## Cadmium-doped crystals: change in volume per atom and maximum gap near the Fermi level

This table brings together 14 cadmium-doped crystals and their change in volume per atom and maximum gap near the Fermi level. The numbers come from PBEsol calculations run in GPAW.

```
crystal     crystal structure                                                               defect  change in volume (%)  max. gap near the Fermi level (eV)
AlIn2As3                 Imm2                                           Cd-doped, cell of 30 atoms                 1.105                                 0.2
Cu2ZnSnSe4                I-4  Cd-doped, +2.4% biaxial strain in the (001) plane, cell of 32 atoms                 2.020                                 0.2
GaAgTe2                 I-42d                                           Cd-doped, cell of 32 atoms                 0.676                                 0.3
AlGa2As3                 P3m1                                           Cd-doped, cell of 36 atoms                 0.897                                 0.4
Zn2TeSe                 P-4m2                                           Cd-doped, cell of 32 atoms                 1.327                                 0.9
Al2InP3                  P3m1                                           Cd-doped, cell of 24 atoms                −0.537                                 1.0
ZnTe              zinc blende                                           Cd-doped, cell of 32 atoms                 1.254                                 1.2
AlAs              zinc blende                                           Cd-doped, cell of 32 atoms                 1.031                                 1.3
ZnSnO3                    R-3                                           Cd-doped, cell of 40 atoms                 1.677                                 1.4
Ga2HgS4                   I-4                                           Cd-doped, cell of 35 atoms                −0.133                                 1.7
La2SO2                  P-3m1                                           Cd-doped, cell of 30 atoms                −0.687                                 2.9
LiAlH4                  P-43m                                           Cd-doped, cell of 48 atoms                 1.155                                 3.0
MgZnSiO4           I2_12_12_1                                           Cd-doped, cell of 28 atoms                 2.554                                 3.1
AlF3                     Cmcm                                           Cd-doped, cell of 24 atoms                 4.181                                 6.4
```

The change in volume per atom does not follow the maximum gap near the Fermi level in any obvious way across this set of crystals. Looking down the change in volume per atom column, the largest value belongs to Cd-doped AlF3 (4.181 %) and the smallest to Cd-doped La2SO2 (−0.687 %).